Here you'll find 9 point defects in crystals that contain arsenic. For each, the change in volume per atom and distance to the site's neighbours were calculated with TPSS in VASP.

| crystal | crystal structure | defect | change in volume (%) | mean distance to neighbours (Å) |
|---|---|---|---|---|
| LaAs | rock salt | 25% Sn | 4.560 | 3.1383 |
| Ga2In2As3P | R3m | Sn-doped, cell of 32 atoms | 1.308 | 2.6991 |
| In2Pt10AsP | Pmmm | 10% Ga | 1.258 | 2.8330 |
| Al2GaInSb2As2 | Pm | Pb-doped, +1.2% biaxial strain in the (001) plane, cell of 32 atoms | 0.665 | 2.8975 |
| MgSnAs2 | I-42d | Al-doped, cell of 32 atoms | -0.296 | 2.5046 |
| GaInAsP | P3m1 | 25% Hg | -0.611 | 2.5883 |
| Al3SbAsP | P3m1 | Te-doped, +2.4% biaxial strain in the (0001) plane, cell of 24 atoms | -0.707 | 2.7262 |
| Ga2SbAs | R3m | 25% Si | -0.736 | 2.5308 |
| ZnSnAs2 | I-42d | 25% S | -2.337 | 2.5338 |

The largest distance to the site's neighbours in the table belongs to LaAs with 25% Sn, at 3.1383 Å, and the smallest distance to the site's neighbours belongs to Al-doped MgSnAs2, at 2.5046 Å. There is a general tendency here: the distance to the site's neighbours is mostly larger where the change in volume per atom is larger. Sn-doped Ga2In2As3P and Pb-doped Al2GaInSb2As2 go against the trend. With 1.308 % against 0.665 %, Sn-doped Ga2In2As3P has the larger change in volume per atom, yet its distance to the site's neighbours of 2.6991 Å is smaller than the 2.8975 Å of Pb-doped Al2GaInSb2As2.